# A comparison of volume per atom, density and maximum zone-centre phonon frequency without LO shift among crystals that contain manganese

Using PET-OMat-S calculations run in UPET, the volume per atom, density and maximum zone-centre phonon frequency without LO shift were determined for 14 crystals that contain manganese. The results are shown below. The mean atomic mass given in the table is not a calculated result but follows directly from the chemical formula.

| crystal | structure | volume per atom (Å³) | mean atomic mass (u) | density (g/cm³) | max. phonon at Γ, no LO shift (cm⁻¹) |
|---|---|---|---|---|---|
| MnFe2Co3 | P4/mmm | 10.97 | 57.2 | 8.66 | 279.6 |
| MnSe | rock salt | 19.93 | 67.0 | 5.58 | 141.3 |
| Mn6CuPt5 | Pmmm | 14.77 | 114.0 | 12.82 | 249.1 |
| Mn2GaAg4Pb | R-3m | 18.36 | 102.3 | 9.25 | 161.0 |
| Mn4Co3Pd | P4/mmm | 12.51 | 62.9 | 8.34 | 294.7 |
| Sr2MnReBi4 | I-4m2 | 28.73 | 156.5 | 9.05 | 181.4 |
| MnCo2Pt | P4mm | 12.65 | 92.0 | 12.07 | 271.4 |
| VMn2 | CdI2 type | 11.69 | 53.6 | 7.62 | 300.9 |
| Gd2MnAlO6 | R-3 | 11.18 | 49.2 | 7.32 | 698.2 |
| MnAs2O6 | P-31m | 10.98 | 33.4 | 5.05 | 697.6 |
| MnCr2Ni2Pt3 | Cmmm | 13.48 | 107.7 | 13.27 | 241.1 |
| MnPd2Ru | Pmmm | 14.65 | 92.2 | 10.45 | 206.3 |
| MnZnS2 | P-3m1 | 17.17 | 46.1 | 4.46 | 271.1 |
| Mn3CoNi8 | Pmmm | 11.24 | 57.8 | 8.54 | 285.8 |

On the whole, the volume per atom runs against the maximum zone-centre phonon frequency without LO shift, with crystals of higher maximum zone-centre phonon frequency without LO shift mostly showing a smaller volume per atom. The trend does not hold for every pair. For VMn2 the maximum zone-centre phonon frequency without LO shift is 300.9 cm⁻¹, higher than the 279.6 cm⁻¹ of MnFe2Co3, but the volume per atom of VMn2 is 11.69 Å³, which is larger than the 10.97 Å³ found for MnFe2Co3.